Below you will find 14 crystals of space group P4/mmm. Their mean nearest-neighbour distance and density were computed with MACE-MPA-0 in MACE. The mean atomic mass in the table is not a calculated result. It follows directly from the formula.

```
crystal     mean atomic mass (u)  mean nearest-neighbour distance (Å)  density (g/cm³)
Mn6GaAuC2                   62.0                                2.114              8.6
Ba3Zr2TiO9                  52.4                                2.232              5.9
NiPt6Si                    157.2                                2.736             17.8
BaAl2SnO6                   40.6                                2.051              5.9
Zn2CuAg                     75.5                                2.617              8.6
Cd2TeS                      96.1                                2.909              6.4
CaMgO2                      24.1                                2.296              3.3
Ti6AlInN2                   45.7                                2.253              5.2
VBrO2                       40.7                                2.046              3.7
Ge3PbTeSe3                  98.7                                2.949              6.3
KZr2BiSe6                   90.4                                2.814              5.2
RbLaMg2O4                   42.1                                2.240              4.3
BaTiS2O                     53.1                                2.422              4.5
Sc2TiAlO6                   26.1                                1.989              4.0
```

Among these crystals, Ge3PbTeSe3 has the largest mean nearest-neighbour distance (2.949 Å) and Sc2TiAlO6 the smallest (1.989 Å). If you compare pairs of crystals, the one with the higher mean atomic mass mostly also has the larger mean nearest-neighbour distance. Compare Mn6GaAuC2 with CaMgO2: Mn6GaAuC2 has a higher mean atomic mass (62.0 u versus 24.1 u), and still its mean nearest-neighbour distance of 2.114 Å is smaller than the 2.296 Å of CaMgO2.